For 10 crystals of two elements, the Young's modulus, mean nearest-neighbour distance and elastic constant C12 given here were calculated with optB86b-vdW, using VASP 6.6.1.

| crystal | structure | Young's modulus (GPa) | mean nearest-neighbour distance (Å) | C12 (GPa) |
|---|---|---|---|---|
| ScIr3 | Cu3Au type | 320.0 | 2.776 | 214 |
| MnCo | CsCl type | 277.0 | 2.447 | 159 |
| FePt3 | Cu3Au type | 223.3 | 2.748 | 200 |
| TaC | zinc blende | 214.9 | 2.086 | 182 |
| Rh2Sb | antifluorite | 143.2 | 2.600 | 131 |
| Al2Ni | antifluorite | 138.4 | 2.450 | 78 |
| NiSi2 | fluorite | 127.2 | 2.351 | 128 |
| ScSi3 | Cu3Au type | 112.6 | 2.802 | 76 |
| ThSn3 | Cu3Au type | 85.5 | 3.343 | 60 |
| NiCu2 | fluorite | 22.5 | 2.356 | 123 |

Crystals with a higher Young's modulus tend, on the whole, to have a higher elastic constant C12 as well. ScSi3 and NiCu2 illustrate that the relation is not strict: ScSi3 has the higher Young's modulus of the two (112.6 GPa against 22.5 GPa), yet the lower elastic constant C12 (76 GPa against 123 GPa).